Overview of density of states near the Fermi level and maximum atomic spin moment for films with (110) faces

For 6 films with (110) faces we calculated the density of states near the Fermi level and maximum atomic spin moment with PW91 in VASP 6.6.1, and the results are in the table below. These calculations start from structures that had already been relaxed with PBE.

| crystal | crystal structure | film | DOS within 0.2 eV of the Fermi level (states/eV per atom) | max. spin moment of an atom (μB) |
|---|---|---|---|---|
| ScTaCo2(110) | P4/mmm | 13.1 Å | 0.95 | 0.00 |
| Nb2Ni5Mo3Si5(110) | – | 10 Å, Nb at the surface | 0.99 | 0.71 |
| NiMoSi(110) | – | 10 Å, Mo at the surface | 1.20 | 0.81 |
| VCo2Si(110) | Heusler | 8.0 Å | 0.85 | 0.87 |
| TiMnCo2(110) | Heusler | 6.2 Å | 0.93 | 3.39 |
| CrAu4(110) | I4/m | 9.2 Å | 0.50 | 3.64 |

The largest maximum atomic spin moment in the table belongs to CrAu4(110) (3.64 μB), the smallest maximum atomic spin moment to ScTaCo2(110) (0.00 μB). On the whole, the density of states near the Fermi level and the maximum atomic spin moment move in opposite directions: a higher density of states near the Fermi level tends to come with a smaller maximum atomic spin moment. NiMoSi(110) and ScTaCo2(110) go the other way. Although the density of states near the Fermi level of NiMoSi(110) (1.20 states/eV per atom) is higher than that of ScTaCo2(110) (0.95 states/eV per atom), the maximum atomic spin moment of NiMoSi(110) (0.81 μB) is larger than that of ScTaCo2(110) (0.00 μB). The mean maximum atomic spin moment is 0.80 μB for the 3 crystals that contain silicon and 2.34 μB for all other crystals in the table.